# Crystals that contain lutetium and their formation energy and effective hole mass

The table below lists formation energy and effective hole mass for 13 crystals that contain lutetium. All values are calculated, using PBEsol in VASP.

| crystal | formation energy (eV/atom) | hole mass (mₑ) |
|---|---|---|
| LuYO3 (P2/m) | -3.61 | 0.9 |
| Lu3AlO6 (R-3) | -3.50 | 2.0 |
| Lu2Y3AlO9 (P31m) | -3.50 | 1.1 |
| La2LuScO6 (R3) | -3.48 | 1.1 |
| LuSc5Ta2O14 (C2) | -3.39 | 1.8 |
| LaLu2AlO6 (R3) | -3.33 | 2.5 |
| LuNbO4 (I4_1/a) | -3.24 | 1.9 |
| LuScAl2O6 (P2_1/c) | -3.22 | 1.1 |
| LuYAl2O6 (P2_1/c) | -3.18 | 1.2 |
| LuIn2BiO6 (P-3m1) | -2.00 | 1.6 |
| LuGe3H3O6 (R3m) | -1.44 | 2.6 |
| LuAgSe2 (P2_12_12_1) | -1.14 | 0.5 |
| CsLuScAsC (P4mm) | -0.39 | 0.7 |

Effective hole mass and formation energy don't seem related here. Neither one tells you much about the other. LuAgSe2 has the smallest effective hole mass here, 0.5 mₑ. At the other end is LuGe3H3O6, with 2.6 mₑ.